For 9 crystals of space group Ibam, the band gap and density listed in the table are results of calculations carried out with VASP 6.6.1 at the PBE level. Calculations with PBE generally overestimate volumes slightly, which leads to densities slightly below the measured ones.

```
crystal    band gap (eV)  density (g/cm³)
Sr2ZnBi2            0.00              6.4
Lu2Ru3Si5           0.00              8.2
Rb2MnTe2            0.97              3.9
Rb2MnS2             1.11              3.2
Rb2MnSe2            1.13              3.7
Mg7GeN6             1.44              3.2
Na2ZnSe2            1.80              3.6
Sr2TeCl2            2.59              3.1
Sr2SeCl2            2.83              3.0
```

At one end of the range of densities stands Lu2Ru3Si5 with 8.2 g/cm³, at the other Sr2SeCl2 with 3.0 g/cm³. On the whole, the band gap and the density move in opposite directions: where the band gap is larger, the density is usually lower.

A counterexample is provided by Na2ZnSe2, whose band gap is larger than that of Rb2MnS2 (1.80 eV against 1.11 eV) while its density is higher (3.6 g/cm³ against 3.2 g/cm³). Along the series Rb2MnS2 3.2 g/cm³, Rb2MnSe2 3.7 g/cm³, Rb2MnTe2 3.9 g/cm³, where only one element changes down a group of the periodic table, the density rises at every step.